Listed below are the volume per atom and density of 14 crystals that contain indium. The values were calculated with Quantum ESPRESSO at the PBE level. The mean atomic mass column is determined by the formula of each crystal, not by the calculations.

```
crystal,structure,volume per atom (Å³),mean atomic mass (u),density (g/cm³)
Ga3In2P5,Cm,22.930,59,4.299
Ga5InAs3P3,P31m,23.087,65,4.682
Ga4InAs5,R3m,24.903,77,5.123
AlIn5Sb6,P3m1,35.325,111,5.216
ScGa2InO6,Cm,12.392,40,5.296
Sc4In2BN7,Imm2,11.540,37,5.327
In2Ge2O7,C2/m,13.423,44,5.476
Zn2AlGaIn2O8,R3m,11.844,42,5.859
Y6ScInN8,P2/m,14.123,50,5.918
InAgIN,I2_12_12_1,25.065,91,6.022
V4InC3,P6_3/mmc,11.113,44,6.623
InSb,Pmmn,28.843,118,6.810
Zr2InC,P6_3/mmc,18.466,77,6.953
In3Au5Se4,C2/m,27.006,137,8.430
```

Among the crystals listed, AlIn5Sb6 exhibits the largest volume per atom, at 35.325 Å³, while V4InC3 exhibits the smallest, at 11.113 Å³. In most cases, the volume per atom is larger where the mean atomic mass is higher.

An exception is provided by V4InC3 and ScGa2InO6: V4InC3 has the higher mean atomic mass (44 u against 40 u), yet its volume per atom is smaller (11.113 Å³ against 12.392 Å³). A similar exception is presented by In3Au5Se4 and AlIn5Sb6. For In3Au5Se4, a higher mean atomic mass was calculated (137 u, compared with 111 u for AlIn5Sb6), but the volume per atom obtained for In3Au5Se4 (27.006 Å³) is smaller than that of AlIn5Sb6, which amounts to 35.325 Å³. A mean volume per atom of 12.553 Å³ is found for the 3 crystals that contain oxygen, and of 22.036 Å³ for the others.